**Calculated band gap on the k-point mesh and maximum atomic spin moment of crystals of space group P-1 that contain oxygen**

For 9 crystals of space group P-1 that contain oxygen, the table lists band gap on the k-point mesh and maximum atomic spin moment as calculated at the r2SCAN level in VASP 6.6.1. All structures used here had first been relaxed with PBE+U. Gaps under 0.1 eV are given as zero. Note on the table: the mean atomic mass is taken from the formula and is not a calculated quantity.

| crystal | gap on the k-point mesh (eV) | mean atomic mass (u) | max. spin moment of an atom (μB) |
|---|---|---|---|
| Rb4NiSi2O7 | 1.0 | 40.62 | 1.61 |
| La5FeOs3O16 | 0.0 | 63.08 | 3.77 |
| Na2CoAgO3 | 0.8 | 37.25 | 2.89 |
| K5Cr8O16 | 0.0 | 29.91 | 2.78 |
| Li2Co5Si4O14 | 1.6 | 25.79 | 2.71 |
| LiMn2Ge3O9 | 1.0 | 31.91 | 4.54 |
| MnFe2NiO6 | 0.3 | 32.13 | 4.00 |
| Na6CrNi5O12 | 0.0 | 28.14 | 2.50 |
| Rb2KFe3O6 | 0.9 | 39.46 | 3.99 |

In this set, knowing the band gap on the k-point mesh of a crystal tells little about its mean atomic mass.